# Calculated values: band gap, ionisation energy and electron affinity of films with (100) faces that contain phosphorus

The table below lists band gap, ionisation energy and electron affinity for 8 films with (100) faces that contain phosphorus, calculated with LDA in CP2K. The input structures are PBE-relaxed.

| crystal | crystal structure | film | band gap (eV) | ionisation energy (eV) | electron affinity (eV) |
|---|---|---|---|---|---|
| Al2Ga3P5(100) | I-4m2 | 3.9 Å | 1.97 | 5.961 | 3.988 |
| Ga5AsP4(100) | Imm2 | 3.9 Å | 1.77 | 5.657 | 3.885 |
| AlGa2P3(100) | Imm2 | 11.7 Å | 1.15 | 5.581 | 4.434 |
| Al3Ga2As2P3(100) | Imm2 | 7.9 Å | 1.27 | 5.550 | 4.279 |
| Al2AsP(100) | P-4m2 | 9.9 Å | 0.82 | 5.537 | 4.720 |
| In5AsP4(100) | I-4m2 | 8.5 Å | 0.97 | 5.282 | 4.312 |
| GaInAsP(100) | Pmn2_1 | 8.3 Å | 1.14 | 5.272 | 4.134 |
| Ga2In3As4P(100) | Imm2 | 6.3 Å | 0.33 | 5.029 | 4.702 |

- There is an inverse tendency between band gap and electron affinity. Where the band gap is larger, the electron affinity is mostly smaller.
- Compare Al2Ga3P5(100) with Ga5AsP4(100): band gap 1.97 eV against 1.77 eV, so Al2Ga3P5(100) has the larger band gap. Its electron affinity, 3.988 eV, is still larger than the 3.885 eV of Ga5AsP4(100).
- Electron affinity ranges from 3.885 eV for Ga5AsP4(100) to 4.720 eV for Al2AsP(100).